### The maximum zone-centre phonon frequency without LO shift, Young's modulus and bulk modulus of crystals that contain silicon

The following table presents calculated values of the maximum zone-centre phonon frequency without LO shift, Young's modulus and bulk modulus for 10 crystals that contain silicon. The calculations were performed in MACE 0.3.16 with MACE-MPA-0.

```
crystal	max. phonon at Γ, no LO shift (cm⁻¹)	Young's modulus (GPa)	bulk modulus (GPa)
Au4SiGeSb4 (Amm2)	317.39	25.4	49
Ni2SiAs (Pmn2_1)	342.36	154.0	150
Ni6PtIrSi8 (Pm)	395.47	190.9	168
Ti2NiMoSi4 (Pm)	412.86	173.2	139
Si4Sn3C (Pm)	557.91	70.1	73
ZrSi5Ge2C4 (R3)	606.43	134.3	117
Ir3SiO8 (Immm)	748.91	188.2	256
MgSiO3 (R-3)	751.85	290.9	191
Na2CdSiO4 (C222_1)	877.25	61.0	64
BaSiO3 (Amm2)	934.18	124.5	82
```

Among these crystals, the Young's modulus is highest for MgSiO3 (290.9 GPa) and lowest for Au4SiGeSb4 (25.4 GPa). The bulk modulus and the Young's modulus tend to increase together: crystals with a higher bulk modulus mostly show a higher Young's modulus. The tendency does not hold for Ni2SiAs and Ti2NiMoSi4. The bulk modulus is 150 GPa for Ni2SiAs and 139 GPa for Ti2NiMoSi4, but the Young's modulus of Ni2SiAs, 154.0 GPa, is lower than the 173.2 GPa of Ti2NiMoSi4.

Calculations of this kind do not establish whether all of these crystals can be synthesised, and some of them exist only on paper.